Listed below are 8 carbon interstitials with their density of states near the Fermi level, maximum shift of a host atom and defect formation energy. These are calculated values, obtained with r2SCAN in VASP 6.6.1.

| crystal | crystal structure | defect | DOS within 0.4 eV of the Fermi level (states/eV per atom) | max. shift of a host atom (Å) | defect formation energy (eV) |
|---|---|---|---|---|---|
| YB6 | Pm-3m | C interstitial, cell of 29 atoms | 0.10 | 0.41 | 3.380 |
| ZrHfN2 | R-3m | C interstitial, cell of 29 atoms | 0.27 | 1.42 | 4.075 |
| TiAl6W | C2/m | C interstitial, cell of 25 atoms | 0.27 | 0.16 | 1.374 |
| Al4CuRu | P4/mmm | C interstitial, cell of 25 atoms | 0.31 | 0.20 | 0.864 |
| Zr2TiN3 | P2/m | C interstitial, cell of 25 atoms | 0.33 | 0.74 | 3.416 |
| ScAl2 | cubic Laves | C interstitial, cell of 25 atoms | 0.44 | 0.29 | 1.627 |
| Ti3Al8Mo | Imm2 | C interstitial, cell of 25 atoms | 0.48 | 0.18 | 0.074 |
| NbS | NiAs type | C interstitial, cell of 37 atoms | 0.55 | 0.75 | 2.589 |

Crystals with a higher defect formation energy tend, on the whole, to have a larger maximum shift of a host atom as well. This does not hold for the C interstitial in YB6 and the C interstitial in NbS. The defect formation energy of the C interstitial in YB6 is higher, at 3.380 eV against 2.589 eV, but its maximum shift of a host atom is smaller, at 0.41 Å against 0.75 Å.

Taking separately the 4 crystals that contain aluminium, I find a mean maximum shift of a host atom of 0.21 Å, compared with 0.83 Å for the other crystals. The maximum shift of a host atom is largest for the C interstitial in ZrHfN2 and smallest for the C interstitial in TiAl6W, at 1.42 Å and 0.16 Å.